**Point defects in crystals that contain niobium: change in volume per atom and distance to the site's neighbours**

We collect here the change in volume per atom and distance to the site's neighbours of 12 point defects in crystals that contain niobium. PBE+D3(BJ) calculations in GPAW provide every value.

```
crystal     crystal structure                                          defect  change in volume (%)  mean distance to neighbours (Å)
HfNbS4                   P2/m                       V-doped, cell of 24 atoms                 -0.24                           2.4392
Nb2W2Se5S3               P3m1                                        6.67% Cl                 -0.36                           2.5132
Ta3NbS8                  Pmm2                      Se-doped, cell of 24 atoms                  0.84                           2.5949
NbVSe4                  P-6m2                      Mo-doped, cell of 24 atoms                 -0.67                           2.5404
NbWTe2S2                 P3m1                                          25% Bi                 -0.37                           3.0951
NbWSe2S2                 Pmm2                                        12.5% Cl                 -0.84                           2.4909
NbS2                      R3m                                        7.14% Cl                  0.56                           2.5442
TaNbSe3S                 P3m1                      Bi-doped, cell of 36 atoms                  0.32                           3.0369
TaNbTe2S2               P-6m2                                          25% Br                 -0.90                           2.6395
NbWSe4                  P-3m1                      As-doped, cell of 36 atoms                 -0.45                           2.5871
NbWS4                   P-6m2  25% Cl, +3% biaxial strain in the (0001) plane                 -0.10                           2.5722
TaNbSeS3                 P3m1                      Sb-doped, cell of 24 atoms                  2.93                           2.6263
```

The change in volume per atom and the distance to the site's neighbours show no clear relation in this table. NbWTe2S2 with 25% Bi has the largest distance to the site's neighbours in the table, 3.0951 Å, and V-doped HfNbS4 the smallest, 2.4392 Å.